Table of band gaps for crystals of space group P3m1 that contain oxygen

Using GPAW at the r2SCAN level, the band gaps were obtained for 11 crystals of space group P3m1 that contain oxygen. They are listed below. The mean atomic mass is not a calculated result. It follows from the formula.

```
crystal    mean atomic mass (u)  band gap (eV)
Si3CO8                    18.69           5.89
La5LuO9                   67.57           4.11
Lu2YSc3O9                 47.85           3.84
ZrHfSiO6                  43.75           2.89
CaZn2O3                   36.47           1.63
MgZn5O6                   37.27           1.49
SiGeSn4O8                 50.25           1.42
Zn2SnO3                   49.58           0.00
CdCu7O8                   42.83           0.00
MgCu3O4                   34.87           0.00
Mg4WSiO8                  31.22           0.00
```

Splitting the table, the 3 crystals that contain magnesium average 0.50 eV in band gap, while the others average 2.47 eV. The mean atomic mass does not follow the band gap in any evident way in these data.

Not every crystal here need be one that can be made, since some exist only on paper, and the calculations do not settle this.